## Films that contain phosphorus: band gap, ionisation energy and electron affinity

The table lists 15 films that contain phosphorus with their band gap, ionisation energy and electron affinity. We calculate all values with LDA in GPAW. All structures are first relaxed with PBE. Only then do we compute the values.

| crystal | crystal structure | film | band gap (eV) | ionisation energy (eV) | electron affinity (eV) |
|---|---|---|---|---|---|
| AlGaSbP(11-20) | R3m | 6.2 Å | 0.15 | 5.3 | 5.10 |
| GaInSbP(11-20) | R3m | 6.4 Å | 0.21 | 5.0 | 4.81 |
| InP(110) | zinc blende | 6.3 Å | 0.67 | 5.4 | 4.71 |
| Al3As2P(110) | – | 12 Å, P at the surface | 0.99 | 5.6 | 4.58 |
| In2B2AsP3(11-20) | – | 7 Å, As at the surface | 0.44 | 5.0 | 4.56 |
| Mg2PBr(11-20) | R3m | 16.9 Å | 0.65 | 5.2 | 4.56 |
| In2B2SbP3(11-20) | – | 7 Å, Sb at the surface | 0.32 | 4.8 | 4.53 |
| AlGa2P3(11-20) | P3m1 | 7.8 Å | 1.25 | 5.7 | 4.45 |
| Al2PN(11-20) | R3m | 7.0 Å | 1.27 | 5.4 | 4.10 |
| Al4GaAsP4(010) | Cm | 3.9 Å | 2.05 | 6.0 | 3.99 |
| In3SbP2(11-20) | P3m1 | 4.4 Å | 1.45 | 5.4 | 3.94 |
| AlInP2(11-20) | R3m | 4.0 Å | 2.03 | 5.8 | 3.80 |
| GaInAsP(11-20) | R3m | 4.1 Å | 1.68 | 5.5 | 3.78 |
| GaIn2AsP2(100) | Imm2 | 4.2 Å | 1.77 | 5.5 | 3.70 |
| Ga2PN(11-20) | P3m1 | 3.6 Å | 2.20 | 5.6 | 3.37 |

- Crystals with a larger band gap mostly have a smaller electron affinity.
- An exception is InP(110) against In2B2SbP3(11-20): InP(110) has the larger band gap of the two (0.67 eV against 0.32 eV), yet its electron affinity of 4.71 eV is larger than that of In2B2SbP3(11-20) (4.53 eV).
- The mean electron affinity is 4.59 eV for the 4 crystals that contain antimony and 4.15 eV for all others.